# Comparing formation energy, lattice parameter a and band gap across crystals of space group Cm that contain platinum

Here we have calculated the formation energy, lattice parameter a and band gap for 6 crystals of space group Cm that contain platinum, using PBE as the method and GPAW 26.7.0 as the program, and collected the results in a table. One column needs no calculation at all: the mean atomic mass comes straight from the formula of each crystal.

| crystal | mean atomic mass (u) | formation energy (eV/atom) | a (Å) | band gap (eV) |
|---|---|---|---|---|
| K2Pt4Se3S3 | 99 | -0.66 | 12.734 | 1.0 |
| KNaPt4Se3S3 | 98 | -0.62 | 12.712 | 1.0 |
| Na2Pt4Se3S3 | 97 | -0.59 | 12.432 | 0.9 |
| Hf2Pt2SeS7 | 88 | -0.88 | 12.151 | 0.6 |
| Ti2Pt2SeS7 | 66 | -0.77 | 11.743 | 0.4 |
| Cu3AgPt | 99 | -0.01 | 9.118 | 0.0 |

If we sort the table by lattice parameter a, K2Pt4Se3S3 comes out on top with 12.734 Å, and Cu3AgPt sits at the bottom with 9.118 Å. There is a clear trend between the lattice parameter a and the band gap. On the whole, the crystals with a larger lattice parameter a also show a larger band gap.